This table gives calculated values of formation energy, mean nearest-neighbour distance and density for 12 crystals that contain antimony. The calculations were done with PBEsol in SIESTA.

| crystal | formation energy (eV/atom) | mean nearest-neighbour distance (Å) | density (g/cm³) |
|---|---|---|---|
| Mg4InSb (R-3m) | -0.1452 | 2.865 | 3.52 |
| Al3BiSbP (P3m1) | -0.1045 | 2.542 | 4.49 |
| BeGeSb2 (R3m) | 0.1535 | 2.493 | 5.37 |
| In4GeSb2Se (I-42m) | -0.1359 | 2.703 | 5.45 |
| In5Sb2As3 (R3m) | -0.1449 | 2.689 | 5.53 |
| GaIn4Sb3As2 (I-4m2) | -0.1082 | 2.703 | 5.58 |
| SrZrZn4Sb4 (P2/m) | -0.1609 | 2.763 | 6.31 |
| Ba2LaSbO6 (Fm-3m) | -2.7788 | 2.258 | 6.45 |
| In2AuSb3 (P-3m1) | 0.0117 | 2.901 | 8.32 |
| NiSb (rock salt) | 0.1430 | 2.606 | 8.47 |
| Ni3Sb (Pmmn) | -0.1095 | 2.556 | 9.82 |
| Ag12Sn3Sb (Pmm2) | -0.0276 | 2.910 | 10.05 |

Knowing the mean nearest-neighbour distance of a crystal in this table tells us little about its density. The density ranges from 3.52 g/cm³ for Mg4InSb up to 10.05 g/cm³ for Ag12Sn3Sb. The mean nearest-neighbour distance of Al3BiSbP is 2.542 Å, very close to the 2.556 Å of Ni3Sb. Their density, on the other hand, is quite different, at 4.49 g/cm³ and 9.82 g/cm³.